This table holds calculated formation energy, minimum direct gap and lattice parameter a for 6 crystals of space group P-6m2 that contain nitrogen. The method is LDA, the program Quantum ESPRESSO 7.5.

```
crystal  formation energy (eV/atom)  minimum direct gap (eV)  a (Å)
BN                            -1.55                     4.31   2.49
AlB3N4                        -0.82                     2.33   2.69
B2AsN                          0.63                     0.47   3.03
GaAlN2                        -1.10                     2.13   3.28
InAlN2                        -0.62                     1.56   3.52
YAlN2                         -1.39                     0.55   3.70
```

A larger minimum direct gap tends to go with a smaller lattice parameter a. Against this tendency, InAlN2 has a larger minimum direct gap than B2AsN (1.56 eV against 0.47 eV) and yet a larger lattice parameter a (3.52 Å against 3.03 Å). YAlN2 has the largest lattice parameter a, 3.70 Å, and BN the smallest, 2.49 Å. For the 3 crystals that contain boron, the mean lattice parameter a is 2.74 Å. For the rest it is 3.50 Å.